### Crystals with the rock-salt structure compared by lattice parameter a, maximum zone-centre phonon frequency without LO shift, density of states at the Fermi level and Fermi velocity

Collected below are 7 crystals with the rock-salt structure and their lattice parameter a, maximum zone-centre phonon frequency without LO shift, density of states at the Fermi level and Fermi velocity, each value the result of a revPBE calculation in SIESTA.

| crystal | a (Å) | max. phonon at Γ, no LO shift (cm⁻¹) | DOS at the Fermi level (states/eV per atom) | mean Fermi velocity (×10⁵ m/s) |
|---|---|---|---|---|
| SiSn | 5.717 | 174.53 | 0.554 | 12.755 |
| NbC | 4.501 | 512.80 | 0.382 | 7.936 |
| SiGe | 5.305 | 187.62 | 0.475 | 13.846 |
| TaC | 4.491 | 533.23 | 0.331 | 9.470 |
| SiPb | 5.933 | 168.55 | 0.619 | 13.132 |
| TiSi | 5.127 | 385.05 | 0.280 | 3.195 |
| InSi | 5.704 | 190.94 | 0.532 | 11.767 |

Looking at density of states at the Fermi level alone, SiPb leads with 0.619 states/eV per atom, and TiSi trails with 0.280 states/eV per atom. By and large, the larger the lattice parameter a, the higher the density of states at the Fermi level. TiSi and NbC go against this tendency. TiSi has the larger lattice parameter a (5.127 Å against 4.501 Å), yet its density of states at the Fermi level is lower than that of NbC: 0.280 states/eV per atom compared with 0.382 states/eV per atom. Consider SiGe 0.475 states/eV per atom, SiSn 0.554 states/eV per atom, SiPb 0.619 states/eV per atom. Each step replaces one element by the one below it in the periodic table, and each step raises the density of states at the Fermi level.